**Table of work function and density of states near the Fermi level for films that contain titanium**

This table holds calculated work function and density of states near the Fermi level for 9 films that contain titanium. I ran the calculations in VASP 6.6.1 at the PBE level. All calculations start from structures that I relaxed earlier with LDA.

| crystal | crystal structure | film | work function (eV) | DOS within 0.2 eV of the Fermi level (states/eV per atom) |
|---|---|---|---|---|
| TiMo(010) | Cmmm | 11.5 Å | 4.65 | 1.116 |
| TiSi2(001) | Cmcm | 5.3 Å | 4.48 | 0.446 |
| Hf2Ti7(010) | Amm2 | 20.4 Å | 4.33 | 1.219 |
| TiTaAl4(010) | Amm2 | 3.9 Å | 4.17 | 0.680 |
| TiNi(001) | Cmcm | 13.8 Å | 3.91 | 0.798 |
| Ti2Ag(110) | I4/mmm | 4.0 Å | 3.85 | 1.482 |
| TiCu(110) | P4/mmm | 9.3 Å | 3.84 | 1.403 |
| TiTaNbC3(11-20) | P3m1 | 9.3 Å | 3.83 | 0.364 |
| TiSi(100) | Pnma | 9.6 Å | 2.93 | 0.538 |

In these data the density of states near the Fermi level shows no clear dependence on the work function. No crystal here has a work function above that of TiMo(010) (4.65 eV) or below that of TiSi(100) (2.93 eV). I would point to TiNi(001) and Ti2Ag(110), whose work function is 3.91 eV and 3.85 eV, nearly the same, while the density of states near the Fermi level is 0.798 states/eV per atom for TiNi(001) and 1.482 states/eV per atom for Ti2Ag(110).